### Crystals of space group Imm2: volume per atom and maximum zone-centre phonon frequency without LO shift

Listed below are 11 crystals of space group Imm2 with their volume per atom and maximum zone-centre phonon frequency without LO shift, as obtained from MACE-MPA-0 calculations in MACE 0.3.16.

| crystal | volume per atom (Å³) | max. phonon at Γ, no LO shift (cm⁻¹) |
|---|---|---|
| ScSbTe2Se | 28.99 | 187.3 |
| MgPb2SeS2 | 25.25 | 230.6 |
| YGa3InN5 | 11.45 | 581.3 |
| ZrHfNb2Si8 | 15.73 | 396.8 |
| HfTiNbN3 | 10.82 | 524.7 |
| TaSi4Ge4C | 19.44 | 472.9 |
| CaRu2PbO6 | 12.34 | 531.6 |
| Ga2WB2 | 12.54 | 684.4 |
| Ge9Sn | 24.42 | 261.6 |
| GaIn2Tl2Sb5 | 35.50 | 184.4 |
| AlGaIn2O6 | 16.33 | 729.8 |

- The table shows a tendency for the volume per atom to be smaller in crystals whose maximum zone-centre phonon frequency without LO shift is higher.
- The tendency does not hold in every case. Compare AlGaIn2O6 and HfTiNbN3: the former has the higher maximum zone-centre phonon frequency without LO shift (729.8 cm⁻¹ against 524.7 cm⁻¹), but its volume per atom is larger (16.33 Å³ against 10.82 Å³).
- The largest volume per atom in the table belongs to GaIn2Tl2Sb5 (35.50 Å³), the smallest volume per atom to HfTiNbN3 (10.82 Å³).